This table lists mean nearest-neighbour distance, bulk modulus and elastic constant C44 for 12 crystals with the half-Heusler structure that contain platinum, all calculated with PBEsol in VASP 6.6.1.

```
crystal  mean nearest-neighbour distance (Å)  bulk modulus (GPa)  C44 (GPa)
ZrPtGe                                 2.656                 159      78.72
GaInPt                                 2.672                 115      24.62
NbTlPt                                 2.705                 163      60.67
NbInPt                                 2.683                 167      72.77
HfPtSi                                 2.614                 177      86.64
LuPtBi                                 2.845                 104      45.44
LaPtSb                                 2.928                  97      23.92
CoPtSi                                 2.395                 222      60.99
TiPtSi                                 2.529                 181      96.17
AlInPt                                 2.666                 124      28.74
TiPtSn                                 2.665                 152      70.00
NiPtSi                                 2.374                 209      61.64
```

Of all the crystals listed, CoPtSi comes out with the highest bulk modulus, 222 GPa, while LaPtSb has the lowest, 97 GPa. Crystals with a larger mean nearest-neighbour distance mostly have a lower bulk modulus. One exception is NbTlPt against AlInPt: NbTlPt has the larger mean nearest-neighbour distance (2.705 Å versus 2.666 Å), but its bulk modulus is higher, 163 GPa versus 124 GPa. The mean nearest-neighbour distance of GaInPt is 2.672 Å, that of NbInPt is 2.683 Å, so hardly any difference. Their bulk modulus, though, is 115 GPa versus 167 GPa.